This table gives calculated values of the formation energy and band gap for 6 crystals of space group Cmcm that contain fluorine, obtained with PBE in Quantum ESPRESSO 7.5. The mean atomic mass is obtained from the formula alone and is not an outcome of the calculations.

| crystal | formation energy (eV/atom) | band gap (eV) | mean atomic mass (u) |
|---|---|---|---|
| Na3TiF8 | -2.818 | 0.00 | 22.4 |
| Na3HfF8 | -2.974 | 0.00 | 33.3 |
| Na3ZrF8 | -2.937 | 0.00 | 26.0 |
| LiZnF3 | -2.492 | 4.38 | 25.9 |
| CaLiF3 | -3.351 | 6.66 | 20.8 |
| LiMgF3 | -3.216 | 7.08 | 17.6 |

Although the mean atomic mass of Na3ZrF8 (26.0 u) is close to that of LiZnF3 (25.9 u), the band gap of Na3ZrF8 is 0.00 eV, clearly different from the 4.38 eV of LiZnF3. Crystals with a higher mean atomic mass tend to have a smaller band gap.

LiZnF3 and Na3TiF8 run against this tendency. Although the mean atomic mass of LiZnF3 is higher, 25.9 u as against 22.4 u, its band gap (4.38 eV) is larger than that of Na3TiF8 (0.00 eV). Averaged over the 3 crystals that contain sodium, the band gap is 0.00 eV, compared with 6.04 eV for the rest.